## Point defects in crystals that contain silicon: calculated change in volume per atom and distance to the site's neighbours

The following table gathers calculated values of the change in volume per atom and distance to the site's neighbours for 7 point defects in crystals that contain silicon. All of them come from PBE calculations carried out in CP2K.

```
crystal     crystal structure                                                             defect  change in volume (%)  mean distance to neighbours (Å)
HfTiSi2Ge2               F222                                                            16.7% W                  -1.6                           2.7650
CoPtSi2                Pmc2_1                                                           12.5% In                   4.1                           2.6748
SiGe5                    Imm2  Sb-doped, +1% biaxial strain in the (001) plane, cell of 30 atoms                   1.7                           2.6564
SiSn                     P3m1                                         As-doped, cell of 24 atoms                  -1.3                           2.5974
SiGe5Sn2                 P3m1                                                              5% Ga                  -0.2                           2.5582
SiGe2                    P3m1                   25% As, +4.5% biaxial strain in the (0001) plane                  -1.7                           2.4922
LuNbSi2O8               I-4m2                                         In-doped, cell of 48 atoms                   3.4                           2.0131
```

In this table, the change in volume per atom and the distance to the site's neighbours show no clear relation to each other. Of the crystals in the table, HfTiSi2Ge2 with 16.7% W has the largest distance to the site's neighbours, at 2.7650 Å, and In-doped LuNbSi2O8 the smallest, at 2.0131 Å.